Films with (110) faces that contain rhodium: density of states near the Fermi level and work function

For 9 films with (110) faces that contain rhodium, I calculated the density of states near the Fermi level and work function with PBE in SIESTA. The results are in the table below.

| crystal | crystal structure | film | DOS within 0.2 eV of the Fermi level (states/eV per atom) | work function (eV) |
|---|---|---|---|---|
| Zr2Fe3Rh5(110) | – | 11 Å, Zr at the surface | 0.987 | 3.485 |
| PtRhPb4(110) | Cmme | 5.1 Å | 0.673 | 3.796 |
| MgRh(110) | CsCl type | 8.8 Å | 0.955 | 3.887 |
| In2Fe3Rh5(110) | – | 11 Å, In at the surface | 0.635 | 4.071 |
| Al3Rh(110) | P4/mmm | 6.1 Å | 0.651 | 4.264 |
| Al2RhRu(110) | P4/mmm | 10.6 Å | 0.668 | 4.545 |
| FeRh(110) | – | 11 Å, Fe at the surface | 0.798 | 4.557 |
| Al2CoRh(110) | P4/mmm | 8.3 Å | 0.567 | 4.674 |
| RhIr(110) | Pmmm | 8.9 Å | 1.401 | 5.273 |

I see no clear relation between the density of states near the Fermi level and the work function in this table.